## A comparison of mean nearest-neighbour distance and maximum zone-centre phonon frequency without LO shift in crystals that contain molybdenum

The table below lists the mean nearest-neighbour distance and maximum zone-centre phonon frequency without LO shift of 9 crystals that contain molybdenum. All values were calculated with PET-MAD-S 1.6 in UPET 0.3.1.

```
crystal     structure  mean nearest-neighbour distance (Å)  max. phonon at Γ, no LO shift (cm⁻¹)
NbMo3            Cmmm                                2.727                                   223
Nb5MoAs3C3       P3m1                                2.339                                   628
NbW4MoC6        P-6m2                                2.202                                   787
MoTeO6           Cmcm                                1.888                                  1008
Ru2MoCN2         P3m1                                2.022                                   618
Sr2WMoO8          I-4                                1.913                                   912
MoP2           Cmc2_1                                2.272                                   485
HfNb2MoN4        Pmm2                                2.197                                   690
Zr2HfMoF12       R-3m                                2.029                                   579
```

Crystals with a higher maximum zone-centre phonon frequency without LO shift mostly have a smaller mean nearest-neighbour distance, although this is a tendency and not a strict rule. NbW4MoC6 and Ru2MoCN2 go against this tendency. NbW4MoC6 has the higher maximum zone-centre phonon frequency without LO shift of the two (787 cm⁻¹ against 618 cm⁻¹), but its mean nearest-neighbour distance (2.202 Å) is larger than that of Ru2MoCN2 (2.022 Å). Another case that does not fit is the comparison of Nb5MoAs3C3 with Zr2HfMoF12. Here Nb5MoAs3C3 reaches a higher maximum zone-centre phonon frequency without LO shift of 628 cm⁻¹, compared with 579 cm⁻¹ for Zr2HfMoF12, and yet its mean nearest-neighbour distance of 2.339 Å is larger than the 2.029 Å of Zr2HfMoF12. NbMo3 has the largest mean nearest-neighbour distance in the table (2.727 Å), while the smallest mean nearest-neighbour distance belongs to MoTeO6 (1.888 Å). The calculations describe the crystals as they would be, but they do not show whether all of them can be made. Some exist only on paper.